# Crystals of space group C2 that contain arsenic: shear modulus, mean nearest-neighbour distance and transverse speed of sound

We calculated the shear modulus, mean nearest-neighbour distance and transverse speed of sound of 19 crystals of space group C2 that contain arsenic with PET-MAD-S 1.6, using UPET 0.3.1. The results are listed below. Mean atomic masses need no calculation of the kind above. They are read off the chemical formula.

| crystal | shear modulus (GPa) | mean atomic mass (u) | mean nearest-neighbour distance (Å) | transverse speed of sound (km/s) |
|---|---|---|---|---|
| B5As2P3 | 141.82 | 29.68 | 1.9847 | 5.979 |
| Al5As2P3 | 44.41 | 37.77 | 2.3913 | 3.897 |
| Al2AsP | 43.43 | 39.96 | 2.4005 | 3.768 |
| Al5Sb2AsN2 | 46.19 | 48.14 | 2.1265 | 3.265 |
| ZnBeGe2As2P2 | 49.57 | 53.93 | 2.2780 | 3.324 |
| Ga4As3F3 | 25.03 | 56.07 | 2.0753 | 2.244 |
| Mg2GeSnAs2P2 | 27.22 | 56.47 | 2.4485 | 2.690 |
| Nb4AsN3 | 138.92 | 61.07 | 2.2771 | 4.166 |
| CuAg5As2S8 | 13.08 | 63.08 | 2.3174 | 1.652 |
| Ga3In2As3N2 | 47.37 | 69.16 | 2.1630 | 2.824 |
| Al3In4As7 | 31.31 | 76.05 | 2.5175 | 2.533 |
| Nb4As3P | 90.31 | 78.42 | 2.5836 | 3.449 |
| Ga3In2As5 | 34.07 | 81.34 | 2.4948 | 2.509 |
| AlGa2In4As7 | 31.43 | 82.15 | 2.5200 | 2.442 |
| In2AsP | 26.77 | 83.88 | 2.5823 | 2.280 |
| Ga3In4As7 | 31.39 | 85.21 | 2.5208 | 2.398 |
| Cd4Ge3SnAs8 | 27.49 | 86.60 | 2.5068 | 2.231 |
| Cd4GeSn3As8 | 23.82 | 92.36 | 2.5759 | 2.070 |
| Ga2In4Sb3As2P | 27.20 | 95.40 | 2.5519 | 2.228 |

B5As2P3 has the highest transverse speed of sound in the table, 5.979 km/s, and CuAg5As2S8 has the lowest transverse speed of sound, 1.652 km/s. There is a tendency for the shear modulus to be higher when the transverse speed of sound is higher. Al5As2P3 and ZnBeGe2As2P2 run counter to this tendency. The transverse speed of sound of Al5As2P3 (3.897 km/s) exceeds that of ZnBeGe2As2P2 (3.324 km/s), whereas the shear modulus of Al5As2P3 (44.41 GPa) is lower than that of ZnBeGe2As2P2 (49.57 GPa). Also compare Al2AsP with Ga3In2As3N2. Although the transverse speed of sound of Al2AsP is higher (3.768 km/s versus 2.824 km/s), its shear modulus is lower (43.43 GPa versus 47.37 GPa).

Whether all of these crystals can be made is not shown by such calculations. Some exist only on paper.